Runs in CP2K with optB88-vdW gave the formation energy and lattice parameter a of the 7 crystals of space group Pm-3m that contain sulfur listed in the table.

<table>
<tr><th>crystal</th><th>formation energy (eV/atom)</th><th>a (Å)</th></tr>
<tr><td>Ba4Te3S</td><td>−1.953</td><td>6.921</td></tr>
<tr><td>Sr4Te3S</td><td>−1.949</td><td>6.542</td></tr>
<tr><td>Ba3PbS4</td><td>−1.982</td><td>6.370</td></tr>
<tr><td>Ba3SnS4</td><td>−1.917</td><td>6.350</td></tr>
<tr><td>Ba3GeS4</td><td>−1.790</td><td>6.297</td></tr>
<tr><td>Ca4Te3S</td><td>−1.896</td><td>6.219</td></tr>
<tr><td>Cd4Te3S</td><td>−0.404</td><td>6.028</td></tr>
</table>

Of the crystals in the table, Ba4Te3S had the largest lattice parameter a (6.921 Å) and Cd4Te3S the smallest lattice parameter a (6.028 Å). In most cases, a crystal with a larger lattice parameter a showed a lower formation energy. Against this tendency, the formation energy of Ba4Te3S (−1.953 eV/atom) was higher than that of Ba3PbS4 (−1.982 eV/atom), even though Ba4Te3S had the larger lattice parameter a (6.921 Å against 6.370 Å). Down the group, step by step, the lattice parameter a went up without exception: Ca4Te3S 6.219 Å, Sr4Te3S 6.542 Å, Ba4Te3S 6.921 Å.